Poisson's ratio, lattice parameter a and elastic constant C13 of crystals of space group P-4m2

Below are the Poisson's ratio, lattice parameter a and elastic constant C13 of 9 crystals of space group P-4m2. The calculations used SevenNet-l3i5+D3(BJ) as implemented in SevenNet.

```
crystal     Poisson's ratio  a (Å)  C13 (GPa)
InBN2                  0.29  2.907      147.0
SiGeS4                 0.26  3.399       11.0
TiSiS4                 0.27  3.418        8.8
SiSnS4                 0.29  3.526       11.9
Ga2AsP                 0.29  3.922       56.9
Al2AsP                 0.32  3.924       73.2
Hf2NiPtGe2             0.37  4.203      140.9
Zr2NiPtGe2             0.37  4.231      130.7
In2AsP                 0.30  4.237       45.8
```

Compared pair by pair, the crystal whose Poisson's ratio is higher usually has the larger lattice parameter a too. InBN2 and TiSiS4 go against this tendency. InBN2 has the higher Poisson's ratio (0.29 against 0.27), yet its lattice parameter a is smaller: 2.907 Å against 3.418 Å. Hf2NiPtGe2 and In2AsP also go against the tendency. With 0.37, Hf2NiPtGe2 has a higher Poisson's ratio than In2AsP with 0.30. Its lattice parameter a is nevertheless smaller: 4.203 Å against 4.237 Å. For the 3 entries that contain sulfur, the mean Poisson's ratio comes to 0.27. The other entries average 0.32.